We calculated the elastic constant C11, density and elastic constant C33 of 10 crystals that contain cadmium with MACE-MPA-0 in MACE. The results are collected in the table.

| crystal | structure | C11 (GPa) | density (g/cm³) | C33 (GPa) |
|---|---|---|---|---|
| NaCdAgSiS4 | I-4 | 56.63 | 3.458 | 64.95 |
| Ca2CdHgS4 | P3m1 | 55.63 | 3.703 | 57.57 |
| Mg3Cd5SeS7 | P3m1 | 72.05 | 3.807 | 82.16 |
| ScCdSbS | R3m | 42.70 | 4.174 | 51.76 |
| MgZn4CdO6 | P3m1 | 161.89 | 5.239 | 185.07 |
| CdCu3SiSnO8 | R3m | 177.85 | 5.834 | 130.12 |
| MgCdGeSnO6 | R3 | 303.72 | 6.219 | 252.61 |
| CdGeN2 | R3m | 152.17 | 6.274 | 287.37 |
| AlIn3Cd2O8 | R-3m | 215.04 | 6.368 | 217.43 |
| Mn5CdS | P4/mmm | 119.33 | 7.160 | 159.28 |

Of the crystals listed, Mn5CdS has the highest density (7.160 g/cm³) and NaCdAgSiS4 the lowest (3.458 g/cm³). Crystals with a higher elastic constant C33 mostly have a higher density as well. MgCdGeSnO6 does not follow this tendency: its elastic constant C33 is higher than that of Mn5CdS (252.61 GPa compared with 159.28 GPa), yet its density is lower (6.219 g/cm³ compared with 7.160 g/cm³). Averaged over the 5 crystals that contain sulfur, the density is 4.460 g/cm³, compared with 5.987 g/cm³ for the rest.